### Table: density of states near the Fermi level and work function of films that contain cobalt

This table holds density of states near the Fermi level and work function of 9 films that contain cobalt, each computed with PBE using CP2K. Geometries come from an earlier relaxation with LDA.

| crystal | crystal structure | film | DOS within 0.2 eV of the Fermi level (states/eV per atom) | work function (eV) |
|---|---|---|---|---|
| CoSi2(111) | fluorite | 6.1 Å | 0.56 | 5.13 |
| CoNiSi4(11-20) | R-3m | 7.5 Å | 0.39 | 5.07 |
| Co2PdSi6(10-11) | P-3m1 | 6.2 Å | 0.35 | 5.00 |
| Co4Ru3(100) | C2/m | 4.1 Å | 2.21 | 4.73 |
| TiVCo2Si2(010) | P2_1/m | 7.2 Å | 1.07 | 4.62 |
| CoPdO2(11-20) | R-3m | 8.4 Å | 0.46 | 4.46 |
| Al2CoCu(010) | Cmmm | 14.0 Å | 0.70 | 4.39 |
| Al3Co(111) | Cu3Au type | 6.5 Å | 0.64 | 4.35 |
| Al8Co3(100) | C2/m | 8.0 Å | 0.43 | 3.98 |

The work function is largest for CoSi2(111) and smallest for Al8Co3(100), at 5.13 eV and 3.98 eV. Knowing the density of states near the Fermi level of a crystal here says little about its work function. The mean work function is 4.24 eV among the 3 crystals that contain aluminium and 4.83 eV among the rest.